Computed formation energy, volume per atom and density for a set of crystals of three elements

Calculated values of formation energy, volume per atom and density are reported here for 10 crystals of three elements. They were obtained with CP2K 2026.2 at the rev-vdW-DF2 level. The mean atomic mass listed in the table is not a calculated quantity but follows directly from the chemical formula.

| crystal | structure | formation energy (eV/atom) | volume per atom (Å³) | mean atomic mass (u) | density (g/cm³) |
|---|---|---|---|---|---|
| HfTiCl8 | P-1 | −1.93 | 25.687 | 51.0 | 3.3 |
| Hf3Se5S | P31m | −1.48 | 24.387 | 106.9 | 7.3 |
| TaNbN2 | P-6 | −1.45 | 11.403 | 75.5 | 11.0 |
| ZrTiS4 | P-6m2 | −1.44 | 20.687 | 44.6 | 3.6 |
| HfWN2 | Cm | −1.12 | 10.880 | 97.6 | 14.9 |
| Ta2PdS6 | C2/m | −1.07 | 19.173 | 73.4 | 6.4 |
| SrSnS3 | R3m | −0.94 | 24.765 | 60.5 | 4.1 |
| LaAlSi | I4_1md | −0.70 | 22.902 | 64.7 | 4.7 |
| LiPd2Sn | Heusler | −0.53 | 16.261 | 84.6 | 8.6 |
| TaRuN2 | P-6 | −0.41 | 11.120 | 77.5 | 11.6 |

There is a general tendency for the volume per atom to decrease as the density increases. A comparison of Hf3Se5S and ZrTiS4 runs against this tendency. Hf3Se5S has the higher density of the two (7.3 g/cm³ against 3.6 g/cm³), while its volume per atom (24.387 Å³) is larger than that of ZrTiS4 (20.687 Å³). Because density equals the mean atomic mass divided by the volume per atom, the heavier atoms of Hf3Se5S (106.9 u, compared with 44.6 u for ZrTiS4) make it the denser of the two, even though its volume per atom is larger. HfTiCl8 shows the largest volume per atom of all entries, 25.687 Å³. At the other end of the range lies HfWN2, with 10.880 Å³.